**Crystals of four elements: band gap and volume per atom**

Below are the band gap and volume per atom of 11 crystals of four elements. They were calculated, not measured. The method was PBE, and the program was Quantum ESPRESSO. The mean atomic mass depends only on the formula. It is not an output of the calculations.

| crystal | structure | mean atomic mass (u) | band gap (eV) | volume per atom (Å³) |
|---|---|---|---|---|
| TaNbTl6O8 | Amm2 | 102 | 1.16 | 21.327 |
| Cs2Au2Br3Cl3 | Fmm2 | 101 | 0.88 | 35.208 |
| RbPb2IO6 | Fm-3m | 72 | 1.93 | 16.983 |
| NiPtRu2Si4 | Pm | 71 | 0.00 | 13.672 |
| LiAlIr4O8 | F-43m | 66 | 0.93 | 11.332 |
| Zr6Hf2C3N5 | C2 | 63 | 0.00 | 12.372 |
| ZnGaTlO4 | R3m | 58 | 0.36 | 12.754 |
| Al2GaAs2N | P3m1 | 48 | 0.00 | 18.920 |
| LaY3Zr4O14 | R-3m | 45 | 3.18 | 13.649 |
| Sc3Zn2GaO8 | Cm | 33 | 2.68 | 12.065 |
| Sc2AlGaO6 | P-6m2 | 28 | 3.05 | 10.986 |

Crystals with a larger volume per atom mostly have a higher mean atomic mass as well. LaY3Zr4O14 does not fit this pattern when set beside LiAlIr4O8. Its volume per atom is larger, 13.649 Å³ against 11.332 Å³. Its mean atomic mass is lower, 45 u against 66 u.